We calculated the density of states near the Fermi level, work function, net spin moment per atom and mean nearest-neighbour distance of 11 films with (101) faces with PBEsol, running the calculations in the unnamed code. The table gathers the results.

```
crystal,crystal structure,film,DOS within 0.2 eV of the Fermi level (states/eV per atom),work function (eV),net moment per atom (μB),mean nearest-neighbour distance (Å)
VO2(101),P4_2/mnm,4.8 Å,0.234,5.1,0.3,1.77
V4Al2Fe5Co(101),–,"11 Å, Co at the surface",0.832,3.9,0.1,2.34
V2AlFe3(101),–,"11 Å, Fe at the surface",0.737,3.9,0.1,2.35
V4Al2Fe5Cu(101),–,"11 Å, Cu at the surface",0.756,4.1,0.1,2.41
EuFe2As2(101),I4/mmm,11.0 Å,1.496,4.6,1.7,2.41
TiAl9Co8Ru2(101),–,"11 Å, Ti at the surface",0.656,4.0,0.1,2.42
BaMn2P2(101),–,"11 Å, P at the surface",0.693,4.0,0.7,2.42
Al9Co8CuRu2(101),–,"11 Å, Cu at the surface",0.664,4.5,0.2,2.43
V13Cr3Pt2(101),–,"11 Å, Cr at the surface",1.113,4.0,0.2,2.43
Mn2Fe3Ni5(101),–,"10 Å, Mn at the surface",0.832,4.9,1.8,2.44
FeNi(101),–,"10 Å, Fe at the surface",0.887,5.1,1.6,2.45
```

There is a tendency here, though not a strict law. A larger net spin moment per atom generally goes with a larger work function. The trend breaks for EuFe2As2(101) and VO2(101): EuFe2As2(101) has a larger net spin moment per atom (1.7 μB, against 0.3 μB for VO2(101)), but the work function of EuFe2As2(101) is smaller, at 4.6 eV against 5.1 eV. If we take only the crystals that contain aluminium, there are 5 of them, and their mean net spin moment per atom is 0.1 μB. The remaining ones come to 1.1 μB.